Surface energy, mean nearest-neighbour distance and work function of films that contain magnesium

For 12 films that contain magnesium, the surface energy, mean nearest-neighbour distance and work function below were calculated with PBE in SIESTA.

| crystal | crystal structure | film | surface energy (J/m²) | mean nearest-neighbour distance (Å) | work function (eV) |
|---|---|---|---|---|---|
| MgZn2CdO4(010) | Amm2 | 12.0 Å | 2.419 | 1.976 | 4.855 |
| MgCdO2(10-10) | R-3m | 4.5 Å | 1.639 | 2.039 | 4.422 |
| MgZn(001) | C2/m | 9.2 Å | 0.963 | 2.748 | 3.096 |
| MgZn2O3(001) | Immm | 4.5 Å | 1.950 | 2.109 | 5.205 |
| MgTiNi2Bi2(11-20) | R3m | 6.4 Å | 1.103 | 2.535 | 3.908 |
| MgRh(110) | CsCl type | 4.4 Å | 1.562 | 2.665 | 3.412 |
| MgZrSb2(11-20) | R-3m | 8.1 Å | 0.731 | 2.885 | 4.234 |
| Mg3Sc(111) | Cu3Au type | 10.3 Å | 0.947 | 3.094 | 3.087 |
| MgAu(110) | CsCl type | 6.9 Å | 1.017 | 2.826 | 3.704 |
| Mg3Au(0001) | P6_3/mmc | 8.5 Å | 0.997 | 2.802 | 2.667 |
| Na2MgSn(10-10) | P6_3/mmc | 8.7 Å | 0.675 | 3.013 | 2.705 |
| Mg2Zn(110) | C2/c | 8.6 Å | 0.990 | 2.893 | 2.898 |

Crystals with a larger mean nearest-neighbour distance mostly have a lower surface energy. Compare MgAu(110) and MgZn(001): the mean nearest-neighbour distance is 2.826 Å against 2.748 Å, the surface energy 1.017 J/m² against 0.963 J/m², so MgAu(110) combines a larger mean nearest-neighbour distance with a surface energy that is higher. The largest mean nearest-neighbour distance belongs to Mg3Sc(111), the smallest to MgZn2CdO4(010).